### Ionisation energy and electron affinity of films that contain boron

Using r2SCAN+rVV10 as implemented in VASP, the ionisation energy and electron affinity of 6 films that contain boron were calculated. The results are shown below. Structural relaxation had been done earlier, with PBE.

```
crystal,crystal structure,film,ionisation energy (eV),electron affinity (eV)
BP(110),–,"11 Å, P at the surface",5.79,5.29
B7As2P5(110),–,"11 Å, As at the surface",5.50,4.91
B2AsN(010),C2/m,5.2 Å,5.47,5.09
BSb(110),zinc blende,7.5 Å,4.95,4.57
GaBP2(100),P-4m2,12.3 Å,4.90,4.84
Sr2MgB2O6(100),C2/m,4.0 Å,4.29,1.20
```

The electron affinity ranges from 1.20 eV for Sr2MgB2O6(100) to 5.29 eV for BP(110). In general, the electron affinity tends to be larger where the ionisation energy is higher, though not in every case.

Not every pair follows the pattern. For B7As2P5(110) and B2AsN(010), the ionisation energies are 5.50 eV and 5.47 eV, so B7As2P5(110) has the higher ionisation energy, yet the electron affinities are 4.91 eV and 5.09 eV, and the electron affinity of B7As2P5(110) is the smaller one. The 3 crystals that contain phosphorus have a mean electron affinity of 5.01 eV, and the others one of 3.62 eV.